### Formation energy and density across a set of crystals of space group I4/mcm

We have now calculated the formation energy and density for 14 crystals of space group I4/mcm, using LDA in SIESTA, and the results are collected in the table. The mean atomic mass is not a calculated result. It follows directly from the formula.

| crystal | formation energy (eV/atom) | density (g/cm³) | mean atomic mass (u) |
|---|---|---|---|
| SrHfO3 | -3.970 | 8.0 | 62.82 |
| MgHfO3 | -3.386 | 7.1 | 50.16 |
| ScInO3 | -2.415 | 5.6 | 41.55 |
| MgSnO3 | -2.144 | 5.4 | 38.20 |
| SrSbNO2 | -1.740 | 6.5 | 51.08 |
| SrBiNO2 | -1.352 | 7.7 | 68.52 |
| PbS2 | -0.505 | 6.6 | 90.44 |
| ZnPbSe2 | -0.483 | 7.9 | 107.63 |
| PbSe2 | -0.358 | 7.7 | 121.71 |
| Zr2Ni | -0.358 | 7.8 | 80.38 |
| GaTe | -0.213 | 6.3 | 98.66 |
| PdPb2 | -0.204 | 12.7 | 173.61 |
| Al2Cu | -0.198 | 4.6 | 39.17 |
| In2Ni | -0.125 | 9.1 | 96.11 |

- Where the density is higher, the mean atomic mass is usually higher too.
- Compare SrHfO3 with GaTe. The density is higher for SrHfO3 (8.0 g/cm³ against 6.3 g/cm³), but the mean atomic mass of SrHfO3 is lower (62.82 u against 98.66 u).
- GaTe has the heavier atoms, yet it is the less dense of the two. The reason is that its atoms take up more room, with a volume per atom of 25.84 Å³ against 13.07 Å³ for SrHfO3.
- Splitting the table, we find a mean density of 8.7 g/cm³ for the 4 crystals that contain lead and 6.8 g/cm³ for the others.

LDA usually gives volumes slightly smaller than measured, and so densities that are slightly too high.